**Calculated mean nearest-neighbour distance and density for crystals with the fcc structure**

For 9 crystals with the fcc structure we calculated the mean nearest-neighbour distance and density with rVV10 in VASP, and the results are gathered in the table below.

| crystal | mean nearest-neighbour distance (Å) | density (g/cm³) |
|---|---|---|
| Sn | 3.455 | 6.76 |
| Re | 2.794 | 20.05 |
| Ni | 2.501 | 8.81 |
| Fe | 2.475 | 8.65 |
| Ir | 2.772 | 21.19 |
| Pt | 2.845 | 19.90 |
| Ag | 2.950 | 9.87 |
| Pd | 2.814 | 11.21 |
| Cu | 2.582 | 8.66 |

Looking at the mean nearest-neighbour distance, the values span from 2.475 Å for Fe to 3.455 Å for Sn. In this table the density and the mean nearest-neighbour distance show no clear relation to each other.